## Table of volume per atom and density for crystals of space group Pmmm that contain boron

The table below lists the volume per atom and density of 7 crystals of space group Pmmm that contain boron, calculated with PBE in VASP. The mean atomic mass in the table is not a calculated result but follows directly from the chemical formula. PBE usually gives volumes slightly larger than measured, and so densities slightly too low.

| crystal | volume per atom (Å³) | mean atomic mass (u) | density (g/cm³) |
|---|---|---|---|
| Nb3CdB | 18.02 | 80.39 | 7.41 |
| BAs2 | 15.79 | 53.55 | 5.63 |
| Hf2Al3B | 22.69 | 74.79 | 5.47 |
| BAs | 14.64 | 42.87 | 4.86 |
| BN | 6.30 | 12.41 | 3.27 |
| BC | 6.27 | 11.41 | 3.02 |
| BP | 20.78 | 20.89 | 1.67 |

Crystals with a larger volume per atom tend to have a higher mean atomic mass as well, although the relation is not strict. Against this tendency, BP has a larger volume per atom than BAs2 (20.78 Å³ and 15.79 Å³) but a lower mean atomic mass (20.89 u and 53.55 u). The series BN 6.30 Å³, BP 20.78 Å³, BAs 14.64 Å³ replaces one element by successive members further down the same group. The volume per atom neither rises nor falls consistently over these steps.